# Density of states near the Fermi level and change in volume per atom for a set of point defects in crystals that contain hafnium

Listed here are 11 point defects in crystals that contain hafnium together with their density of states near the Fermi level and change in volume per atom. The calculations used PBEsol as implemented in VASP.

\begin{tabular}{lrrrr}
\hline
crystal & crystal structure & defect & DOS within 0.4 eV of the Fermi level (states/eV per atom) & change in volume (\%) \\
\hline
HfTi3N4 & C2/m & 25\% O & 0.394 & 0.667 \\
HfCo2Si2 & I4/mmm & 10\% In & 0.589 & 3.277 \\
ZrHf2CN2 & P3m1 & B-doped, cell of 24 atoms & 0.266 & 0.988 \\
Hf2Ir & I4/mcm & 12.5\% Ag & 1.040 & 0.116 \\
HfTiN & Cmmm & 25\% Pb & 0.548 & 2.922 \\
ZrHf3N4 & Pmmm & 12.5\% C & 0.291 & 1.043 \\
HfTiGe2 & Amm2 & 25\% Zr & 0.511 & 0.255 \\
Hf2CN & R-3m & Zr-doped, −0.5\% biaxial strain in the (0001) plane, cell of 32 atoms & 0.243 & 0.141 \\
Hf2TiCN2 & P3m1 & Ge-doped, cell of 24 atoms & 0.300 & 5.034 \\
Hf2TiC3 & P-3m1 & Mn-doped, cell of 24 atoms & 0.176 & -1.098 \\
HfW2 & cubic Laves & Mo-doped, cell of 24 atoms & 0.470 & -1.066 \\
\hline
\end{tabular}

The change in volume per atom and the density of states near the Fermi level of these crystals vary independently, as far as the table shows. A mean density of states near the Fermi level of 0.246 states/eV per atom holds for the 4 crystals that contain carbon, against 0.549 states/eV per atom for the rest.